# Computed longitudinal speed of sound, elastic constant C11 and shear modulus for a set of crystals that contain cadmium

Calculated values of the longitudinal speed of sound, elastic constant C11 and shear modulus are presented for 15 crystals that contain cadmium. The calculations were carried out with UPET at the PET-MAD-S 1.6 level.

```
crystal             longitudinal speed of sound (km/s)  C11 (GPa)  shear modulus (GPa)
Cd2SiGeO6 (R3)                                     6.5     353.02                 64.8
ZrCdN2 (P3m1)                                      5.8     306.27                 48.3
CdPt3 (Cu3Au type)                                 3.7     225.24                 51.5
CdIrSi3 (I4mm)                                     4.6     150.02                 36.5
BaCd2P2 (P-3m1)                                    4.2     101.57                 31.4
CdPbS2 (R-3m)                                      3.8      96.94                 25.4
ZnCd2S3 (I-4m2)                                    4.5      96.73                 20.4
CdCuS2 (P3m1)                                      4.4      90.76                 17.6
YCd (CsCl type)                                    4.1      89.81                 31.3
LaCdHg2 (Heusler)                                  2.8      84.71                 18.2
CdCu2SiSe4 (I-4)                                   4.2      82.01                 23.5
Cd2Hg5S7 (R3m)                                     3.3      77.54                 12.0
CdSnTeS (P4/mmm)                                   3.8      75.00                 26.9
Cd4TeSe2S (P3m1)                                   3.5      68.42                 15.4
CdTe (P3_121)                                      3.2      61.17                 16.6
```

Of the crystals considered, Cd2SiGeO6 has the highest elastic constant C11, at 353.02 GPa, whereas CdTe has the lowest, at 61.17 GPa. A higher elastic constant C11 is, for the most part, accompanied by a higher shear modulus. CdCuS2 and CdSnTeS run counter to this tendency. The elastic constant C11 of CdCuS2 (90.76 GPa) exceeds that of CdSnTeS (75.00 GPa), whereas the shear modulus of CdCuS2 (17.6 GPa) is lower than that of CdSnTeS (26.9 GPa). A mean elastic constant C11 of 195.02 GPa is obtained for the 3 crystals that contain silicon, as opposed to 114.51 GPa for the rest of the set.